Calculated Debye temperature and shear modulus of crystals that contain sulfur

The following table holds the Debye temperature and shear modulus of 12 crystals that contain sulfur. All values come from calculations with PET-OMat-S+D3(BJ) in UPET 0.3.1.

```
crystal,structure,elastic Debye temperature (K),shear modulus (GPa)
FeSeS,P2/m,565.80,112
HfSO,P2_13,356.60,58
Lu2ZnS4,spinel,272.57,31
Cu2S,antifluorite,287.57,27
Y4MgZnS8,F-43m,310.26,25
Sr2Al3InS8,Pm,319.10,24
Ag2BiAsS4,C2/m,236.32,24
In4Cu4TeSe3S4,P1,231.41,21
In3BiS6,P2_1/m,229.04,21
Bi3SbTe5S,Cm,161.28,17
ScZnCdCuS4,I-4,243.60,16
Cd2TeS,I-42d,168.41,13
```

Crystals with a higher shear modulus mostly have a higher Debye temperature as well. A comparison of Lu2ZnS4 and Sr2Al3InS8 runs against this tendency. Lu2ZnS4 has the higher shear modulus of the two (31 GPa against 24 GPa), while its Debye temperature (272.57 K) is lower than that of Sr2Al3InS8 (319.10 K). Grouping the 3 crystals that contain tellurium gives a mean Debye temperature of 187.03 K. Outside this group the mean is 313.43 K. The protocol does not test whether every crystal here can be made. Some are known only from calculations.